Computed minimum optical phonon frequency and density for selected crystals of space group P-6m2 that contain chlorine

The table below listed the minimum optical phonon frequency and density of 17 crystals of space group P-6m2 that contain chlorine, all calculated with MACE-MPA-0 in MACE 0.3.16.

```
crystal      min. optical phonon at Γ (cm⁻¹)  density (g/cm³)
RbNbNCl                                 -157             5.24
KNbNCl                                  -130             4.52
NaNbNCl                                 -109             4.77
Ti2Pb2P3Cl3                              -97             5.46
Mn2SbCl                                  -57             5.12
Mn2AsCl                                  -47             4.75
LiNbNCl                                  -34             4.86
Ag3BrCl2                                 -33             5.63
Tl3ICl2                                   19             5.85
Cs3ICl2                                   24             3.42
CsBa2AsCl2                                33             3.89
NaSr2AsCl2                                33             3.13
K3ICl2                                    48             2.38
Na3BrCl2                                  49             2.42
K3BrCl2                                   53             2.14
Mn2PCl                                    77             4.47
Mg2PCl                                   105             2.09
```

The table showed a tendency for the density to be lower in crystals whose minimum optical phonon frequency was higher. Comparing Tl3ICl2 with KNbNCl gave a counterexample. The minimum optical phonon frequency of Tl3ICl2, 19 cm⁻¹, was higher than that of KNbNCl, -130 cm⁻¹, whereas its density, 5.85 g/cm³, was higher than the 4.52 g/cm³ found for KNbNCl. Along the series LiNbNCl -34 cm⁻¹, NaNbNCl -109 cm⁻¹, KNbNCl -130 cm⁻¹, RbNbNCl -157 cm⁻¹, where one element moved down its group, the minimum optical phonon frequency dropped steadily. We read each negative entry in the phonon table as an imaginary frequency. Such a frequency meant that the structure, as it was built, was not stable.